Computed band gap and mean nearest-neighbour distance of crystals of space group R3m that contain sulfur

Here are 7 crystals of space group R3m that contain sulfur. For each one we give the band gap and mean nearest-neighbour distance, calculated with rev-vdW-DF2 in VASP.

| crystal | band gap (eV) | mean nearest-neighbour distance (Å) |
|---|---|---|
| In2PbTe2S2 | 0.000 | 2.8276 |
| CoPtTeS | 0.000 | 2.3091 |
| TiWS4 | 0.000 | 2.4209 |
| PtSeS | 0.154 | 2.4568 |
| Ge2As2Te4S | 0.310 | 2.7828 |
| Ge2Sb2Te4S | 0.333 | 2.8866 |
| Ge2Bi2Te4S | 0.446 | 2.9259 |

Going down a group gives the series Ge2As2Te4S 0.310 eV, Ge2Sb2Te4S 0.333 eV, Ge2Bi2Te4S 0.446 eV. The band gap rises from each member to the next. Crystals with a larger band gap tend to have a larger mean nearest-neighbour distance as well. The tendency does not always hold. For PtSeS the band gap is 0.154 eV, for In2PbTe2S2 it is 0.000 eV. The mean nearest-neighbour distance of PtSeS is 2.4568 Å, which is smaller than the 2.8276 Å of In2PbTe2S2. Among the crystals that contain germanium, 3 in all, the mean band gap is 0.363 eV. Among the others it is 0.038 eV.